Using VASP with r2SCAN, we calculated the onset of strong absorption and extinction coefficient at 193 nm of 7 crystals of space group P3m1. The table summarises these values.

```
crystal     onset of absorption above 10 per μm (eV)  extinction coefficient at 193 nm
Ba3AsPS8                                       3.518                             1.679
Mg5HgSe2S4                                     3.587                             1.610
Rb2KNb3O9                                      3.828                             0.705
Mg2ZnAs2                                       2.260                             2.612
SiC                                            5.092                             1.176
Mg4ZnHgAs4                                     1.732                             2.549
Mg2HgAs2                                       1.463                             2.426
```

Crystals with a higher extinction coefficient at 193 nm mostly have a lower onset of strong absorption, although this is a tendency rather than a strict rule. Not every pair follows this. Although Mg2ZnAs2 has a higher extinction coefficient at 193 nm than Mg2HgAs2 (2.612 against 2.426), its onset of strong absorption is higher (2.260 eV against 1.463 eV). For the 4 crystals that contain arsenic, the mean extinction coefficient at 193 nm comes to 2.317. The remaining crystals average 1.164.